# Minimum direct gap and lattice parameter a of crystals of space group P3m1 that contain oxygen

Here we have 6 crystals of space group P3m1 that contain oxygen. For each one, the minimum direct gap and lattice parameter a were calculated with PBE+D3(BJ) in Quantum ESPRESSO.

```json
[
  {"crystal": "Ba2TeO", "minimum direct gap (eV)": 1.215, "a (Å)": 4.591},
  {"crystal": "Ba2SeO", "minimum direct gap (eV)": 2.200, "a (Å)": 4.550},
  {"crystal": "CdH2O2", "minimum direct gap (eV)": 1.869, "a (Å)": 3.803},
  {"crystal": "LaLuO3", "minimum direct gap (eV)": 4.508, "a (Å)": 3.735},
  {"crystal": "BaGeCO", "minimum direct gap (eV)": 1.099, "a (Å)": 3.527},
  {"crystal": "MgZnO2", "minimum direct gap (eV)": 1.812, "a (Å)": 3.275}
]
```

Now compare the lattice parameter a with the minimum direct gap. In this table there is no clear relation between them. 3 of the crystals contain barium. Their average lattice parameter a comes to 4.223 Å. The other crystals average 3.604 Å. In the table, Ba2TeO has the largest lattice parameter a. That value is 4.591 Å. At the other end sits MgZnO2, with 3.275 Å.